# Calculated values: mean nearest-neighbour distance, Poisson's ratio, density and bulk modulus of crystals that contain tellurium

In the following table, 10 crystals that contain tellurium are compared by their mean nearest-neighbour distance, Poisson's ratio, density and bulk modulus, as calculated with MACE-MPA-0 in MACE.

```json
[
  {"crystal": "CsRbCa2Y2Te6 (Amm2)", "mean nearest-neighbour distance (Å)": 3.14, "Poisson's ratio": 0.285, "density (g/cm³)": 4.222, "bulk modulus (GPa)": 15.83},
  {"crystal": "SrCa2Te3 (C2/c)", "mean nearest-neighbour distance (Å)": 3.21, "Poisson's ratio": 0.225, "density (g/cm³)": 4.413, "bulk modulus (GPa)": 33.52},
  {"crystal": "SrCa2Te3 (C2/m)", "mean nearest-neighbour distance (Å)": 3.22, "Poisson's ratio": 0.226, "density (g/cm³)": 4.415, "bulk modulus (GPa)": 33.55},
  {"crystal": "Zn3CdTe2SeS (Pmm2)", "mean nearest-neighbour distance (Å)": 2.53, "Poisson's ratio": 0.319, "density (g/cm³)": 5.125, "bulk modulus (GPa)": 48.21},
  {"crystal": "MnZnCd2Te4 (Cm)", "mean nearest-neighbour distance (Å)": 2.77, "Poisson's ratio": 0.337, "density (g/cm³)": 5.211, "bulk modulus (GPa)": 37.63},
  {"crystal": "Cd4TeSe3 (P-43m)", "mean nearest-neighbour distance (Å)": 2.73, "Poisson's ratio": 0.343, "density (g/cm³)": 5.314, "bulk modulus (GPa)": 37.65},
  {"crystal": "Ge2TeSe (P4/mmm)", "mean nearest-neighbour distance (Å)": 2.92, "Poisson's ratio": 0.259, "density (g/cm³)": 5.872, "bulk modulus (GPa)": 55.88},
  {"crystal": "Ni4CuAgTe8 (F-43m)", "mean nearest-neighbour distance (Å)": 2.60, "Poisson's ratio": 0.380, "density (g/cm³)": 7.131, "bulk modulus (GPa)": 60.14},
  {"crystal": "MgNi5Te6 (P-31m)", "mean nearest-neighbour distance (Å)": 2.69, "Poisson's ratio": 0.354, "density (g/cm³)": 7.535, "bulk modulus (GPa)": 80.75},
  {"crystal": "Ni4Te3Se (P-6m2)", "mean nearest-neighbour distance (Å)": 2.62, "Poisson's ratio": 0.379, "density (g/cm³)": 8.039, "bulk modulus (GPa)": 99.17}
]
```

In most cases, a crystal with a higher Poisson's ratio than another has the smaller mean nearest-neighbour distance of the two. The tendency does not hold for MgNi5Te6 and Zn3CdTe2SeS: MgNi5Te6 has the higher Poisson's ratio of the two, 0.354 against 0.319, but its mean nearest-neighbour distance, 2.69 Å, is larger than that of Zn3CdTe2SeS, 2.53 Å. Of the crystals listed, Ni4CuAgTe8 has the highest Poisson's ratio, at 0.380, and SrCa2Te3 (C2/c) has the lowest, at 0.225. Separating the 3 crystals that contain calcium from the rest gives mean Poisson's ratio values of 0.245 and 0.339 respectively.